**Films with (100) faces: density of states near the Fermi level and work function**

We list below the density of states near the Fermi level and work function of 7 films with (100) faces. None of these numbers is measured: all come from vdW-DF-C09 calculations run in SIESTA 5.4.2. We did not relax the structures with the same method: that step had already been done with PBEsol.

```
crystal       crystal structure   film  DOS within 0.2 eV of the Fermi level (states/eV per atom)  work function (eV)
LaFeSi(100)              P4/nmm  8.1 Å                                                      1.265                 3.0
ZrCuSn2(100)             P4/nmm  8.3 Å                                                      0.735                 4.1
NiPtGe(100)                Pmmn  5.6 Å                                                      0.578                 4.9
Al4CuRu(100)               I422  8.9 Å                                                      0.565                 4.2
WP(100)                    Pnma  8.5 Å                                                      0.537                 5.0
TaCrO4(100)                Cmmm  6.5 Å                                                      0.455                 5.1
Pt2SiGe(100)               Pmma  7.3 Å                                                      0.268                 5.0
```

The density of states near the Fermi level is highest for LaFeSi(100), at 1.265 states/eV per atom, and lowest for Pt2SiGe(100), at 0.268 states/eV per atom. As a rule of thumb, a higher density of states near the Fermi level goes with a smaller work function in this table, with some exceptions. One exception: NiPtGe(100) has a higher density of states near the Fermi level than Al4CuRu(100) (0.578 states/eV per atom against 0.565 states/eV per atom), while its work function is larger (4.9 eV against 4.2 eV).